# Band gap and volume per atom for a set of crystals of space group P2_1

Calculations with VASP 6.6.1 at the PBE level furnish the band gap and volume per atom of the 7 crystals of space group P2_1 collected in the following table. The column giving the mean atomic mass is derived from the formula, not from the calculations.

```
crystal	band gap (eV)	mean atomic mass (u)	volume per atom (Å³)
BeH2	5.8	4	8.7
MgSiH6O6	5.4	11	7.1
Si2C	0.0	23	13.0
ZrTaO4	0.0	56	11.5
NiGe3	0.0	69	16.6
In2SiS	0.2	72	28.0
Bi2Te2O	0.9	138	29.6
```

A higher mean atomic mass tends to accompany a larger volume per atom in this table. Compare MgSiH6O6 with BeH2. With 11 u against 4 u, MgSiH6O6 has a higher mean atomic mass, yet its volume per atom of 7.1 Å³ is smaller than the 8.7 Å³ of BeH2. No crystal in the table exceeds Bi2Te2O in volume per atom (29.6 Å³), and none falls below MgSiH6O6 (7.1 Å³).

It is usual for PBE to underestimate band gaps relative to measurement.